In the table, 8 crystals that contain fluorine are listed together with their band gaps, obtained from PBEsol calculations performed in FLEUR. The column of mean atomic mass is given for reference and follows from the formula alone.

```
crystal,mean atomic mass (u),band gap (eV)
MgHgNF (P3m1),64,0.00
BaCuSF (P4/nmm),63,1.49
BaCd3F8 (Pm-3m),52,3.29
Cs2AlAgF6 (Fm-3m),51,3.38
Na2BrF (P4/mmm),36,4.49
NaSbF6 (Fm-3m),32,5.04
SrCaF4 (R-3m),34,6.86
KHF2 (I4/mcm),20,7.08
```

Of the crystals listed, KHF2 has the largest band gap, 7.08 eV, and MgHgNF has the smallest band gap, 0.00 eV. When the crystals are compared in pairs, the one with the larger band gap usually has the lower mean atomic mass. This does not hold for SrCaF4 compared with NaSbF6. With a larger band gap, 6.86 eV versus 5.04 eV, SrCaF4 nonetheless has a higher mean atomic mass, 34 u versus 32 u.